## Table: electron affinity and minimum direct gap for films with (11-20) faces

The electron affinity and minimum direct gap of 9 films with (11-20) faces follow, all computed in SIESTA with RPBE. The crystal structures come from an earlier relaxation with PBE.

| crystal | crystal structure | film | electron affinity (eV) | minimum direct gap (eV) |
|---|---|---|---|---|
| Ga2O3(11-20) | R-3 | 10.2 Å | 5.36 | 2.158 |
| AlB2P3(11-20) | P3m1 | 6.8 Å | 4.43 | 0.838 |
| In2SbAs(11-20) | R3m | 4.5 Å | 3.36 | 1.693 |
| LaGaO3(11-20) | R-3c | 11.2 Å | 3.17 | 2.715 |
| SiGe(11-20) | P3m1 | 7.9 Å, H-capped | 3.16 | 1.391 |
| Mg2Cd2TeSe3(11-20) | P3m1 | 4.4 Å | 3.11 | 2.835 |
| Mg2ZnHgTe4(11-20) | R3m | 4.6 Å | 3.01 | 2.496 |
| Mg2ZnCdS4(11-20) | P3m1 | 6.0 Å | 2.98 | 2.913 |
| Zn5Se2S3(11-20) | R3m | 3.9 Å | 2.71 | 3.350 |

Sorting by electron affinity roughly reverses the order by minimum direct gap: the larger the electron affinity, the smaller the minimum direct gap, on the whole. Not every pair follows the rule. The electron affinity of Ga2O3(11-20) is larger than that of SiGe(11-20), 5.36 eV against 3.16 eV, yet its minimum direct gap, 2.158 eV, is larger than that of SiGe(11-20), 1.391 eV. The minimum direct gap of SiGe(11-20), 1.391 eV, differs clearly from that of Mg2Cd2TeSe3(11-20), 2.835 eV, although their electron affinities are close (3.16 eV and 3.11 eV).